Computed formation energy, elastic constant C33, Young's modulus and elastic constant C12 for crystals that contain nitrogen

Calculation setup: PBEsol+D3, code SIESTA 5.4.2. The table gives formation energy, elastic constant C33, Young's modulus and elastic constant C12 for 6 crystals that contain nitrogen.

```
crystal         formation energy (eV/atom)  C33 (GPa)  Young's modulus (GPa)  C12 (GPa)
CuAsN2 (I-42d)                      0.2809     208.88                  155.8     153.13
ZnSiN2 (R3m)                       -0.8787     373.81                  216.3     135.29
CuSbN2 (I-42d)                      0.3918     187.39                   97.3     123.28
SiBPN4 (R3)                        -1.0979     344.20                  210.9     111.46
MgGeN2 (R-3m)                      -0.7455     431.10                  373.9     103.65
MgGeN2 (P3m1)                      -0.6635     279.49                  168.8      94.47
```

Formation energy ranges from -1.0979 eV/atom for SiBPN4 to 0.3918 eV/atom for CuSbN2. There is an inverse tendency between formation energy and Young's modulus. Where the formation energy is higher, the Young's modulus is mostly lower. MgGeN2 (R-3m) and SiBPN4 do not fit the tendency. The formation energy of MgGeN2 (R-3m) is higher (-0.7455 eV/atom against -1.0979 eV/atom), while its Young's modulus is higher (373.9 GPa against 210.9 GPa).